### Computed lattice parameter a and density of states near the Fermi level in crystals of space group P3m1 that contain arsenic

The table below lists the lattice parameter a and density of states near the Fermi level of 8 crystals of space group P3m1 that contain arsenic, which I calculated with r2SCAN in VASP 6.6.1.

| crystal | a (Å) | DOS within 0.2 eV of the Fermi level (states/eV per atom) |
|---|---|---|
| Ru2Mo2As3C | 3.1255 | 0.896 |
| PdPtAsI | 3.8327 | 0.624 |
| AlB3As3N | 3.3476 | 0.115 |
| In3As2N | 4.0541 | 0.106 |
| MgPbAs2 | 4.3653 | 0.099 |
| GaInSbAs | 4.3150 | 0.081 |
| In2BAsP2 | 3.9230 | 0.047 |
| Ga3Sb2As | 4.2339 | 0.021 |

Where the lattice parameter a is larger, the density of states near the Fermi level is mostly lower. Not every pair fits. For MgPbAs2 and In2BAsP2 the lattice parameter a is 4.3653 Å and 3.9230 Å, the density of states near the Fermi level 0.099 states/eV per atom and 0.047 states/eV per atom, so MgPbAs2 has the higher density of states near the Fermi level in spite of its larger lattice parameter a. The density of states near the Fermi level ranges from 0.021 states/eV per atom for Ga3Sb2As up to 0.896 states/eV per atom for Ru2Mo2As3C.